Below are 10 crystals that contain oxygen with their effective hole mass, band gap and effective electron mass. Each value was computed in SIESTA at the LDA+U level. Before these calculations, the geometries were relaxed with r2SCAN.

\begin{tabular}{lrrr}
\hline
crystal & hole mass (mₑ) & band gap (eV) & electron mass (mₑ) \\
\hline
Ge3SnO8 (C2/m) & 1.31 & 1.02 & 0.20 \\
Si2GeSnO8 (P-1) & 1.35 & 2.38 & 0.33 \\
Sr3HfTiO7 (I4mm) & 1.37 & 2.12 & 0.71 \\
TiO2 (I4\_1/amd) & 1.45 & 2.34 & 0.62 \\
HfGe3O8 (C2/m) & 1.47 & 1.79 & 0.29 \\
HfSi2GeO8 (P-1) & 1.52 & 2.56 & 0.50 \\
ZrSi2GeO8 (P-1) & 1.61 & 2.35 & 0.58 \\
ZrHfO4 (Pc) & 1.74 & 3.75 & 1.84 \\
NbVMoO8 (Cm) & 2.11 & 0.92 & 1.04 \\
BaZrO3 (I4/m) & 2.16 & 3.39 & 2.60 \\
\hline
\end{tabular}

The effective hole mass spans from 1.31 mₑ for Ge3SnO8 to 2.16 mₑ for BaZrO3. A larger effective electron mass usually goes with a larger effective hole mass in this table. Sr3HfTiO7 goes against this. Its effective electron mass is larger than that of HfSi2GeO8 (0.71 mₑ against 0.50 mₑ). Yet its effective hole mass is smaller (1.37 mₑ against 1.52 mₑ).